The table lists 17 point defects in crystals that contain copper with their maximum shift of a host atom, density of states near the Fermi level and outward shift of the neighbours. All values were calculated with PBEsol in VASP.

| crystal | crystal structure | defect | max. shift of a host atom (Å) | DOS within 0.4 eV of the Fermi level (states/eV per atom) | mean outward shift of neighbours (Å) |
|---|---|---|---|---|---|
| AlCu | R-3m | Al vacancy, cell of 31 atoms | 0.060 | 0.36 | −0.02 |
| Al4CuIr | I422 | Ir vacancy, cell of 23 atoms | 0.149 | 0.39 | −0.06 |
| Mg3Cu8Pd | P-4m2 | Cu vacancy (12-fold site), cell of 23 atoms | 0.074 | 0.35 | −0.02 |
| Ga2CuSiN4 | P-6m2 | N vacancy (next to 3 Cu), cell of 31 atoms | 0.338 | 0.29 | −0.34 |
| Ti2AlCu | P4/mmm | Cu-on-Al antisite, cell of 32 atoms | 0.028 | 1.05 | −0.01 |
| Al3Cu2Ir | Cmmm | Ir vacancy, cell of 23 atoms | 0.157 | 0.24 | −0.11 |
| CuO | P4_2/mmc | O vacancy, cell of 31 atoms | 0.152 | 0.57 | −0.15 |
| Ba2CuHgO4 | P4/mmm | Hg-on-Ba antisite, cell of 32 atoms | 0.049 | 0.12 | −0.01 |
| Cu3Pd | P4/mmm | Cu vacancy (site 1 of 2), −2% biaxial strain in the (001) plane, cell of 31 atoms | 0.054 | 0.36 | −0.02 |
| Cu6SeS5 | P3m1 | S vacancy (site 2 of 5), cell of 35 atoms | 1.766 | 0.38 | −0.56 |
| Al4CuRu | I422 | Ru-on-Cu antisite, cell of 24 atoms | 0.076 | 0.49 | 0.00 |
| MgAl2Cu | Cmcm | Al vacancy, cell of 31 atoms | 0.156 | 0.31 | −0.03 |
| CoCu | WC type | Cu-on-Co antisite, cell of 36 atoms | 0.028 | 1.01 | 0.01 |
| MgCu | P4mm | Cu vacancy (14-fold site), cell of 23 atoms | 0.201 | 0.34 | −0.05 |
| ScZrCu2 | P4/mmm | Sc-on-Cu antisite, cell of 32 atoms | 0.146 | 1.07 | 0.02 |
| Al3NiCuPt | I4/mmm | Pt-on-Ni antisite (site 2 of 2), cell of 24 atoms | 0.130 | 0.27 | 0.08 |
| Al3Ni2Cu | Cmmm | Cu-on-Ni antisite, cell of 24 atoms | 0.038 | 0.27 | 0.03 |

Crystals with a larger maximum shift of a host atom mostly have a smaller outward shift of the neighbours. There are exceptions. Compare the Pt-on-Ni antisite in Al3NiCuPt and the Cu-on-Al antisite in Ti2AlCu: maximum shift of a host atom 0.130 Å and 0.028 Å, outward shift of the neighbours 0.08 Å and −0.01 Å. Here the crystal with the larger maximum shift of a host atom has the larger outward shift of the neighbours, against the trend.